For 10 crystals of space group P3_121, we calculated band gaps with r2SCAN in GPAW 26.7.0. The results are in the table. The column with mean atomic mass needs no calculation. The formula fixes it.

| crystal | mean atomic mass (u) | band gap (eV) |
|---|---|---|
| BNO4 | 15 | 6.088 |
| BPO4 | 18 | 8.188 |
| SiO2 | 20 | 6.600 |
| B2S3 | 24 | 2.469 |
| BAsO4 | 25 | 5.131 |
| AlAsO4 | 28 | 4.995 |
| S | 32 | 2.343 |
| BSbO4 | 33 | 3.155 |
| InPO4 | 35 | 3.831 |
| HgSe | 140 | 1.283 |

The band gap is largest for BPO4, with 8.188 eV, and smallest for HgSe, with 1.283 eV. Where the mean atomic mass is higher, the band gap is usually smaller. AlAsO4 is an exception. Its mean atomic mass is higher than that of B2S3 (28 u against 24 u), but its band gap is larger (4.995 eV against 2.469 eV). The mean band gap is 5.427 eV for the 7 crystals that contain oxygen and 2.032 eV for the rest.